### Poisson's ratio, elastic constant C11, transverse speed of sound and lattice parameter a of crystals with the half-Heusler structure

Each row of the table belongs to one of 12 crystals with the half-Heusler structure and shows its Poisson's ratio, elastic constant C11, transverse speed of sound and lattice parameter a, as UPET calculates them with PET-OMAD-S.

```json
[
  {"crystal": "NaSrSb", "Poisson's ratio": 0.3006, "C11 (GPa)": 38.25, "transverse speed of sound (km/s)": 1.7, "a (Å)": 7.56},
  {"crystal": "NaSrP", "Poisson's ratio": 0.3023, "C11 (GPa)": 54.02, "transverse speed of sound (km/s)": 2.2, "a (Å)": 6.99},
  {"crystal": "NaSrAs", "Poisson's ratio": 0.2712, "C11 (GPa)": 56.81, "transverse speed of sound (km/s)": 2.2, "a (Å)": 7.15},
  {"crystal": "LiHgP", "Poisson's ratio": 0.2790, "C11 (GPa)": 92.57, "transverse speed of sound (km/s)": 2.1, "a (Å)": 6.06},
  {"crystal": "ScAgSn", "Poisson's ratio": 0.3115, "C11 (GPa)": 109.34, "transverse speed of sound (km/s)": 2.2, "a (Å)": 6.42},
  {"crystal": "AlCuRu", "Poisson's ratio": 0.4447, "C11 (GPa)": 179.01, "transverse speed of sound (km/s)": 1.6, "a (Å)": 5.60},
  {"crystal": "TiRhSb", "Poisson's ratio": 0.3300, "C11 (GPa)": 198.16, "transverse speed of sound (km/s)": 2.5, "a (Å)": 6.07},
  {"crystal": "TiPtSn", "Poisson's ratio": 0.3296, "C11 (GPa)": 203.30, "transverse speed of sound (km/s)": 2.3, "a (Å)": 6.15},
  {"crystal": "ZrPtSi", "Poisson's ratio": 0.3312, "C11 (GPa)": 218.47, "transverse speed of sound (km/s)": 2.5, "a (Å)": 6.07},
  {"crystal": "TiIrSb", "Poisson's ratio": 0.3832, "C11 (GPa)": 228.38, "transverse speed of sound (km/s)": 2.1, "a (Å)": 6.12},
  {"crystal": "PdPtSi", "Poisson's ratio": 0.4032, "C11 (GPa)": 242.60, "transverse speed of sound (km/s)": 1.8, "a (Å)": 5.66},
  {"crystal": "RuMoSi", "Poisson's ratio": 0.3491, "C11 (GPa)": 301.25, "transverse speed of sound (km/s)": 3.1, "a (Å)": 5.75}
]
```

In most cases, a crystal with a higher Poisson's ratio also shows a higher elastic constant C11. The tendency does not hold for AlCuRu and ZrPtSi. Although AlCuRu has a higher Poisson's ratio (0.4447 against 0.3312), its elastic constant C11 is lower than that of ZrPtSi (179.01 GPa against 218.47 GPa). NaSrSb and NaSrAs also break the tendency: NaSrSb has the higher Poisson's ratio, 0.3006 against 0.2712, but its elastic constant C11 of 38.25 GPa is lower than the 56.81 GPa of NaSrAs. Splitting the table, we find a mean Poisson's ratio of 0.2914 for the 3 crystals that contain sodium and of 0.3513 for all others.